Formation energy and band gap for a set of crystals of space group Cm

The 10 crystals of space group Cm in the table are listed with their formation energy and band gap. These were obtained from calculations with PBE in the unnamed plane-wave code.

```
crystal       formation energy (eV/atom)  band gap (eV)
Al3Ga2InP6                         −0.49           1.55
AlGaSb4N6                           0.13           1.15
Zn2Cd3Se2S3                        −0.68           0.94
Fe4NiPd3B8                         −0.21           0.00
In8SbN7                             0.25           0.00
KEuAl2Au2                          −0.37           0.00
HfTa3Nb2N6                         −1.06           0.00
Sr4Cd4Pb3Te3                       −0.59           0.00
TaW5N6                             −0.25           0.00
LuZrAuPt3                          −0.94           0.00
```

In the table, In8SbN7 has the highest formation energy, at 0.25 eV/atom, and HfTa3Nb2N6 has the lowest formation energy, at −1.06 eV/atom. For these crystals, the formation energy gives no clear indication of the band gap.